Using SevenNet-0 in SevenNet, we computed the density, elastic constant C12, elastic constant C11 and elastic constant C33 of 13 crystals of three elements. The table summarizes these results.

| crystal | structure | density (g/cm³) | C12 (GPa) | C11 (GPa) | C33 (GPa) |
|---|---|---|---|---|---|
| TaVN2 | P3m1 | 9.37 | 262 | 189 | 503.21 |
| HfMoN2 | P-3m1 | 11.55 | 231 | 364 | 448.71 |
| AlWN2 | P3m1 | 8.52 | 134 | 221 | 438.82 |
| GaAgO2 | R-3m | 6.93 | 80 | 197 | 342.10 |
| ZrNbN2 | P4/nmm | 7.36 | 279 | 408 | 316.31 |
| Zr2GeO6 | P-3m1 | 6.02 | 146 | 300 | 280.08 |
| LaH2F | P6/mmm | 3.77 | 42 | 112 | 243.19 |
| Ga6AsN5 | P31m | 5.79 | 75 | 160 | 207.44 |
| Fe2Co3Au3 | P-4m2 | 13.05 | 186 | 165 | 194.77 |
| HfTiC | R3m | 8.67 | 91 | 251 | 163.76 |
| ScZn2Ge | P4/mmm | 6.09 | 90 | 125 | 107.44 |
| Ag2SnF6 | P-31m | 5.08 | 42 | 51 | 68.07 |
| K2Ba3Sr3 | R3m | 2.61 | 13 | 29 | 29.03 |

A higher elastic constant C12 usually goes with a higher density in this set. An exception appears for ZrNbN2 and Fe2Co3Au3. Their elastic constants C12 are 279 GPa and 186 GPa, so the elastic constant C12 of ZrNbN2 is higher. Their densities are 7.36 g/cm³ and 13.05 g/cm³, so the density of ZrNbN2 is lower. Among these crystals, the density is highest for Fe2Co3Au3 (13.05 g/cm³). It is lowest for K2Ba3Sr3 (2.61 g/cm³).